### Crystals of space group R3m that contain oxygen: Poisson's ratio and minimum optical phonon frequency

The table below lists 10 crystals of space group R3m that contain oxygen with their Poisson's ratio and minimum optical phonon frequency, all calculated with MACE-MPA-0 in MACE.

```
crystal,Poisson's ratio,min. optical phonon at Γ (cm⁻¹)
MgCd4O5,0.39,31
Sc2ZnO4,0.33,90
ZrHf2SnO8,0.32,83
Zn3CdSiSnO8,0.42,52
Zn3Ga2O6,0.36,56
LuScO3,0.32,110
CaHfO2,0.38,95
CdCuO2,0.42,50
SrTiO2,0.33,105
CaPt3PbO8,0.38,70
```

- Crystals with a higher Poisson's ratio tend to have a lower minimum optical phonon frequency, though not in every case.
- The trend does not hold for CaHfO2 and ZrHf2SnO8. The Poisson's ratio is 0.38 for CaHfO2 and 0.32 for ZrHf2SnO8, while the minimum optical phonon frequency is 95 cm⁻¹ for CaHfO2, which is higher than the 83 cm⁻¹ of ZrHf2SnO8.
- The highest minimum optical phonon frequency in the table belongs to LuScO3 (110 cm⁻¹), and the lowest to MgCd4O5 (31 cm⁻¹).